# Table of maximum shift of a host atom, defect formation energy and outward shift of the neighbours for point defects in crystals that contain antimony

The table lists maximum shift of a host atom, defect formation energy and outward shift of the neighbours for 9 point defects in crystals that contain antimony. All values were calculated with PBE+D3(BJ) in CP2K.

| crystal | crystal structure | defect | max. shift of a host atom (Å) | defect formation energy (eV) | mean outward shift of neighbours (Å) |
|---|---|---|---|---|---|
| La4BiSb | I4mm | Sb vacancy, cell of 29 atoms | 0.132 | 4.437 | 0.00 |
| BiSb3Te4S2 | R3m | Te vacancy (site 4 of 4), cell of 29 atoms | 0.416 | 1.796 | -0.18 |
| Sb4Te3Se3 | P2/m | Sb vacancy (site 1 of 2), cell of 29 atoms | 0.375 | 1.669 | -0.04 |
| Sb8Se5S7 | Pm | Se vacancy (site 3 of 5), cell of 39 atoms | 0.533 | 1.619 | -0.20 |
| GaIn2SbAs2 | P3m1 | Sb vacancy, cell of 23 atoms | 0.560 | 1.302 | -0.33 |
| Sb2S3 | R-3m | S vacancy (3-fold site), −0.5% biaxial strain in the (0001) plane, cell of 34 atoms | 0.139 | 0.940 | -0.12 |
| Sb2Te2Se | R3m | Sb-on-Te antisite (3-fold site), cell of 35 atoms | 0.134 | 0.514 | -0.12 |
| Ga5SbAs4 | Cm | Sb-on-As antisite (site 2 of 4), cell of 30 atoms | 0.172 | 0.508 | 0.14 |
| GeSb2Te2S2 | – | S-on-Te antisite (next to 3 Sb), sheet, cell of 28 atoms | 0.049 | -0.333 | -0.04 |

The maximum shift of a host atom is largest for the Sb vacancy in GaIn2SbAs2 (0.560 Å) and smallest for the S-on-Te antisite in GeSb2Te2S2 (0.049 Å). A larger maximum shift of a host atom goes with a smaller outward shift of the neighbours in most cases here. Compare the Sb-on-As antisite in Ga5SbAs4 and the S-on-Te antisite in GeSb2Te2S2. The maximum shift of a host atom is larger for the Sb-on-As antisite in Ga5SbAs4 (0.172 Å) than for the S-on-Te antisite in GeSb2Te2S2 (0.049 Å). The outward shift of the neighbours is larger for the Sb-on-As antisite in Ga5SbAs4 (0.14 Å) than for the S-on-Te antisite in GeSb2Te2S2 (-0.04 Å). The defects are neutral. Their energies are for atoms exchanged with the pure elements.